### Maximum zone-centre phonon frequency without LO shift, minimum optical phonon frequency and band gap across a set of crystals that contain selenium

Each row of the table is one of 8 crystals that contain selenium, and the columns give the maximum zone-centre phonon frequency without LO shift, minimum optical phonon frequency and band gap. These values were obtained by calculation with HSE06+D3 in VASP.

| crystal | max. phonon at Γ, no LO shift (cm⁻¹) | min. optical phonon at Γ (cm⁻¹) | band gap (eV) |
|---|---|---|---|
| SeCO (R3m) | 2067 | 76.7 | 5.303 |
| Mg2Al2Se5 (P-3m1) | 486 | 34.9 | 2.210 |
| MgAl2Se4 (R-3m) | 486 | 39.1 | 2.155 |
| Zn2Al2Se5 (P-3m1) | 480 | -62.6 | 1.258 |
| Ca2Al2Se5 (P-3m1) | 477 | 35.1 | 1.709 |
| MoSe2 (P6_3/mmc) | 373 | 22.8 | 1.433 |
| Zr3SeS5 (R3) | 334 | 65.6 | 1.678 |
| WSe2 (P6_3/mmc) | 323 | 20.8 | 1.524 |

For band gap, the table runs from 1.258 eV for Zn2Al2Se5 up to 5.303 eV for SeCO. There is a tendency here, though not a strict law. A higher minimum optical phonon frequency generally goes with a larger band gap. The trend breaks for Zr3SeS5 and Mg2Al2Se5: Zr3SeS5 has a higher minimum optical phonon frequency (65.6 cm⁻¹, against 34.9 cm⁻¹ for Mg2Al2Se5), but the band gap of Zr3SeS5 is smaller, at 1.678 eV against 2.210 eV. In the table of phonon frequencies, a negative value stands for an imaginary frequency. An imaginary frequency means that the structure is not stable in this form.